Films that contain iron: density of states near the Fermi level and net spin moment per atom

The table below lists density of states near the Fermi level and net spin moment per atom for 14 films that contain iron, all calculated with r2SCAN in the unnamed code. All geometries had been relaxed with PBEsol before this step.

| crystal | crystal structure | film | DOS within 0.2 eV of the Fermi level (states/eV per atom) | net moment per atom (μB) |
|---|---|---|---|---|
| KFe2As2(101) | I4/mmm | 7.1 Å | 0.607 | 0.821 |
| Fe2O3(0001) | R-3c | 4.4 Å | 0.471 | 1.200 |
| FeCoRu(010) | – | 8 Å, Ru at the surface | 0.913 | 1.834 |
| FeNi(101) | – | 10 Å, Fe at the surface | 0.681 | 1.791 |
| ThFe2SiC(100) | Cmcm | 7.7 Å | 0.634 | 0.390 |
| Fe3Pt(111) | – | 8 Å, Pt at the surface | 1.100 | 2.322 |
| FeCoB2(100) | I-4m2 | 4.4 Å | 0.590 | 0.664 |
| FeP(100) | Pnma | 5.1 Å | 0.757 | 0.815 |
| FeNi3B4(010) | Amm2 | 7.1 Å | 0.350 | 0.227 |
| FeMoSi2(100) | P2_1 | 9.3 Å | 0.560 | 0.523 |
| Fe5Co4Ni(110) | P4/mmm | 7.9 Å | 0.453 | 2.243 |
| LiFeO2(11-20) | R-3m | 8.4 Å | 0.419 | 1.104 |
| FeCoB(110) | Fmmm | 3.6 Å | 0.374 | 1.258 |
| FeCo(001) | Imma | 7.9 Å | 0.553 | 2.321 |

The net spin moment per atom of Fe3Pt(111) is largest in the table at 2.322 μB, while that of FeNi3B4(010) is smallest at 0.227 μB. Knowing the net spin moment per atom here doesn't tell you much about the density of states near the Fermi level. Mean net spin moment per atom: 0.716 μB for the 3 crystals that contain boron, 1.397 μB for all others. A close match in net spin moment per atom doesn't mean a close density of states near the Fermi level. Compare Fe3Pt(111) (2.322 μB, 1.100 states/eV per atom) with FeCo(001) (2.321 μB, 0.553 states/eV per atom).